## The densities of states near the Fermi level of crystals that contain strontium

The calculations cover 19 crystals that contain strontium. They were run with r2SCAN in GPAW. The table collects the resulting densities of states near the Fermi level. The mean atomic mass follows from the formula, not from the calculations.

```
crystal	DOS within 0.2 eV of the Fermi level (states/eV per atom)	mean atomic mass (u)
SrCa3 (Cu3Au type)	1.226	52
Rb3Sr (Cu3Au type)	1.037	86
SrMg3 (P6_3/mmc)	0.655	40
SrPd2BiP (I4mm)	0.422	108
Sr2CdPt2 (Immm)	0.418	136
SrPd2SbAs (I4mm)	0.381	99
SrPd2AsP (I4mm)	0.377	81
Sr2PdWO6 (Fm-3m)	0.304	56
SrCu2O3 (Cmmm)	0.301	44
SrSi (Cmcm)	0.300	58
SrCu3O4 (P4/mmm)	0.253	43
Sr2ZrNbO6 (I4/m)	0.241	46
Sr2ZrTaO6 (P4/mmm)	0.220	54
SrCaZrNbO6 (F-43m)	0.214	41
KSrTaNbO6 (F-43m)	0.175	50
SrCuO2 (Cmcm)	0.167	46
Sr2CdGeO5 (Pmm2)	0.134	49
SrAg4Sb2 (R-3m)	0.131	109
Sr2PbO3 (Immm)	0.131	72
```

There is no clear tendency linking the mean atomic mass to the density of states near the Fermi level here. Consider the 10 crystals that contain oxygen. Their density of states near the Fermi level averages 0.214 states/eV per atom. For all other crystals, the average is 0.550 states/eV per atom.